### Crystals of space group R32 that contain nitrogen: mean nearest-neighbour distance, density and lattice parameter c

The mean nearest-neighbour distance, density and lattice parameter c tabulated here were calculated for 11 crystals of space group R32 that contain nitrogen. The calculations used r2SCAN and were run in the unnamed plane-wave code. The column for mean atomic mass follows from each formula alone and is independent of the calculations.

```
crystal,mean atomic mass (u),mean nearest-neighbour distance (Å),density (g/cm³),c (Å)
Ta2NbN3,82.8,2.221,12.73,8.6451
TaNb2N3,68.1,2.223,10.45,8.6372
TaW2N3,98.4,2.199,15.76,8.6260
Ta2WN3,98.0,2.210,15.41,8.6132
Ta3CN2,97.1,2.235,14.70,8.6125
Ta3C2N,96.8,2.250,14.33,8.5944
TaMo2N3,69.1,2.188,11.12,8.5310
Ta2VN3,75.8,2.166,12.48,8.4155
VW2N3,76.8,2.133,13.22,8.3698
VMo2N3,47.5,2.124,8.24,8.3067
TaV2N3,54.1,2.100,9.63,8.1690
```

Crystals with a larger lattice parameter c tend, on the whole, to have a larger mean nearest-neighbour distance as well. One departure from the trend involves Ta2NbN3 and Ta3C2N. The lattice parameter c is 8.6451 Å for Ta2NbN3 and 8.5944 Å for Ta3C2N, whereas the mean nearest-neighbour distance is 2.221 Å and 2.250 Å respectively, so the mean nearest-neighbour distance of Ta2NbN3 is smaller despite its larger lattice parameter c.